This table gives calculated values of the band gap and shear modulus for 15 crystals of three elements, obtained with LDA in SIESTA 5.4.2.

```
crystal	band gap (eV)	shear modulus (GPa)
ZnTlF3 (cubic perovskite)	3.77	37.48
Be5SeS4 (I-4m2)	2.67	69.64
HfGeO4 (Cmmm)	1.41	113.74
LiCu3O2 (R-3m)	1.31	5.24
Al2SeS (R3m)	1.07	21.97
Na2LiSb (P6_3mc)	0.86	10.98
ZnCd2Se3 (P3m1)	0.64	16.22
Cd5Se4S (R3m)	0.59	15.98
YAlN2 (R-3m)	0.49	106.79
Zr2SeS3 (P3m1)	0.26	31.04
Co2IrSn3 (Cmmm)	0.00	84.83
Ge2Pb3C (I-4m2)	0.00	18.57
TiSnH6 (Fm-3m)	0.00	14.30
Ga2CoRu (Heusler)	0.00	95.84
LiGa2Pd (Heusler)	0.00	31.86
```

The shear modulus is highest for HfGeO4 (113.74 GPa) and lowest for LiCu3O2 (5.24 GPa). Sorted by shear modulus, the crystals show no systematic order in band gap. The 3 crystals that contain lithium have a mean shear modulus of 16.03 GPa. For the others the mean is 52.20 GPa.

LDA usually underestimates band gaps compared with measurement.